# A table of crystals that contain gallium and their elastic constant C12 and mean nearest-neighbour distance

Below are calculated elastic constant C12 and mean nearest-neighbour distance for 10 crystals that contain gallium. The calculations used SevenNet-0+D3(BJ) and ran in SevenNet 0.13.0.

\begin{tabular}{lrrr}
\hline
crystal & structure & C12 (GPa) & mean nearest-neighbour distance (Å) \\
\hline
Ga2InBiO6 & P-3m1 & 124 & 2.029 \\
GaTlSeS & P3m1 & 37 & 2.529 \\
GaInTeSe & R3m & 20 & 2.627 \\
GaInO3 & R-3 & 153 & 1.997 \\
GaInTeSe & P3m1 & 23 & 2.632 \\
AlGaSbAs & P3m1 & 43 & 2.525 \\
GaInBi2O6 & P-6m2 & 127 & 2.107 \\
ScGa2BiO6 & R3 & 139 & 2.008 \\
Ga8Se7S & P3m1 & 26 & 2.447 \\
Ga2TeSe & P-6m2 & 27 & 2.501 \\
\hline
\end{tabular}

GaInO3 has the highest elastic constant C12 in the table, at 153 GPa. GaInTeSe (R3m) has the lowest, at 20 GPa. Crystals with a larger mean nearest-neighbour distance mostly have a lower elastic constant C12. The rule is not strict, though.

GaTlSeS and Ga8Se7S go against the trend. The mean nearest-neighbour distance is 2.529 Å for GaTlSeS and 2.447 Å for Ga8Se7S. But the elastic constant C12 is 37 GPa for GaTlSeS and 26 GPa for Ga8Se7S, so it is higher for GaTlSeS. The 4 crystals that contain oxygen have a mean elastic constant C12 of 136 GPa. The others average 29 GPa.